# Computed lattice parameter a, elastic constant C44 and band gap across crystals with the zinc-blende structure

Calculations with LDA in GPAW gave the lattice parameter a, elastic constant C44 and band gap of 6 crystals with the zinc-blende structure, which are listed here.

| crystal | a (Å) | C44 (GPa) | band gap (eV) |
|---|---|---|---|
| AlN | 4.3506 | 186 | 3.243 |
| CaTe | 6.9225 | 5 | 2.879 |
| AlAs | 5.6363 | 54 | 1.322 |
| ZnO | 4.4773 | 69 | 0.706 |
| TiC | 4.6473 | 57 | 0.306 |
| InN | 4.9294 | 85 | 0.000 |

The elastic constant C44 ranges from 5 GPa for CaTe to 186 GPa for AlN. Where the elastic constant C44 is higher, the lattice parameter a is usually smaller. The tendency does not hold for InN and ZnO. Although InN has the higher elastic constant C44, 85 GPa compared with 69 GPa, its lattice parameter a of 4.9294 Å is larger than the 4.4773 Å of ZnO.